UPET 0.3.1 calculations at the PET-OMat-S level supplied the density and transverse speed of sound of the 9 crystals that contain carbon collected here.

<table>
<tr><th>crystal</th><th>structure</th><th>density (g/cm³)</th><th>transverse speed of sound (km/s)</th></tr>
<tr><td>TiNbCN</td><td>I4_1md</td><td>6.51</td><td>5.03</td></tr>
<tr><td>Zr2VC3</td><td>Immm</td><td>6.37</td><td>4.91</td></tr>
<tr><td>Nb4C4N</td><td>Cm</td><td>6.58</td><td>4.72</td></tr>
<tr><td>TaNb5C2N4</td><td>Cm</td><td>8.44</td><td>4.26</td></tr>
<tr><td>Ta4Nb3C7</td><td>R-3m</td><td>11.39</td><td>3.86</td></tr>
<tr><td>Hf2TaC3</td><td>P-3m1</td><td>13.19</td><td>3.75</td></tr>
<tr><td>YIn3C3</td><td>P6_3/mmc</td><td>6.69</td><td>3.20</td></tr>
<tr><td>Fe8CN</td><td>Fm-3m</td><td>7.38</td><td>2.46</td></tr>
<tr><td>CaAs2C</td><td>R-3m</td><td>2.71</td><td>1.32</td></tr>
</table>

Knowing the density of a crystal here says little about its transverse speed of sound. Those that contain niobium, 4 in all, reach a mean transverse speed of sound of 4.47 km/s, while the remaining crystals average 3.13 km/s.